Computed elastic constant C33 and Young's modulus for crystals of space group P3m1 that contain nitrogen

Each row of the table is one of 8 crystals of space group P3m1 that contain nitrogen. The columns give the elastic constant C33 and Young's modulus. These are results of SevenNet-0 calculations in SevenNet 0.13.0.

| crystal | C33 (GPa) | Young's modulus (GPa) |
|---|---|---|
| EuSnAsN | 128.7 | 14.78 |
| TiNbCrN3 | 158.9 | 136.07 |
| ZnIn6GeN8 | 201.0 | 133.04 |
| TiNbMoN3 | 208.7 | 137.83 |
| Al2PN | 265.9 | 92.53 |
| AlGaInN3 | 329.2 | 195.69 |
| TiNbWN3 | 357.9 | 175.33 |
| B2PN | 460.4 | 214.50 |

The elastic constant C33 ranges from 128.7 GPa for EuSnAsN to 460.4 GPa for B2PN. As a rule, a higher elastic constant C33 goes with a higher Young's modulus in this table. The tendency does not hold for Al2PN and TiNbCrN3. The elastic constant C33 of Al2PN is 265.9 GPa, that of TiNbCrN3 is 158.9 GPa. The Young's modulus of Al2PN is 92.53 GPa, that of TiNbCrN3 is 136.07 GPa, so it is lower for Al2PN. The series TiNbCrN3 158.9 GPa, TiNbMoN3 208.7 GPa, TiNbWN3 357.9 GPa replaces one element by the next one down the group. Each step raises the elastic constant C33.